## Crystals that contain tin, calculated c-axis product of resistivity and mean free path, density of states near the Fermi level and c-axis Drude plasma energy

For 18 crystals that contain tin, the table lists c-axis product of resistivity and mean free path, density of states near the Fermi level and c-axis Drude plasma energy as calculated at the PBEsol level in VASP.

```
crystal     structure  c-axis product of resistivity and mean free path (×10⁻¹⁶ Ω m²)  DOS within 0.2 eV of the Fermi level (states/eV per atom)  c-axis Drude plasma energy (eV)
CuSn3          P4/mmm                                                           8.433                                                      0.432                            8.641
InCuSn           R-3m                                                          10.284                                                      0.379                            7.601
Ag2AuSn          P3m1                                                          11.778                                                      0.303                            7.512
CuAuSnBi         P3m1                                                          12.117                                                      0.435                            6.593
InCuAuSn         P3m1                                                          13.030                                                      0.327                            6.349
In2Au2SnSb      P-4m2                                                          13.063                                                      0.397                            6.064
CuAuSn           R-3m                                                          13.221                                                      0.343                            6.056
PtSn        NiAs type                                                          16.228                                                      0.367                            5.728
MgAuSn         P6_3mc                                                          15.720                                                      0.343                            5.444
CuAgSn           R-3m                                                          21.095                                                      0.305                            4.689
NiCu2AuSn2       I4mm                                                          18.143                                                      0.342                            4.535
CoSn2          I4/mcm                                                          19.794                                                      0.488                            3.706
CoCuSnBi         P3m1                                                          20.447                                                      0.622                            3.450
SrMg2InSn        I4mm                                                          48.746                                                      0.263                            2.811
Ge2SnPb           R3m                                                          71.132                                                      0.109                            2.249
ScHfSn         P4/nmm                                                          49.792                                                      0.689                            1.712
YAgSn          P6_3mc                                                         116.330                                                      0.168                            1.378
NaSiSn         P4/nmm                                                         182.600                                                      0.300                            1.027
```

Of all entries, CuSn3 shows the highest c-axis Drude plasma energy (8.641 eV) and NaSiSn the lowest (1.027 eV). On the whole, the c-axis product of resistivity and mean free path falls as the c-axis Drude plasma energy rises, though not for every pair.

CuAgSn and CoSn2 go against this: CuAgSn has the higher c-axis Drude plasma energy of the two (4.689 eV against 3.706 eV), yet its c-axis product of resistivity and mean free path is larger (21.095 ×10⁻¹⁶ Ω m² against 19.794 ×10⁻¹⁶ Ω m²). Averaged over the 8 crystals that contain copper, the c-axis Drude plasma energy is 5.989 eV. For the rest it is 3.763 eV.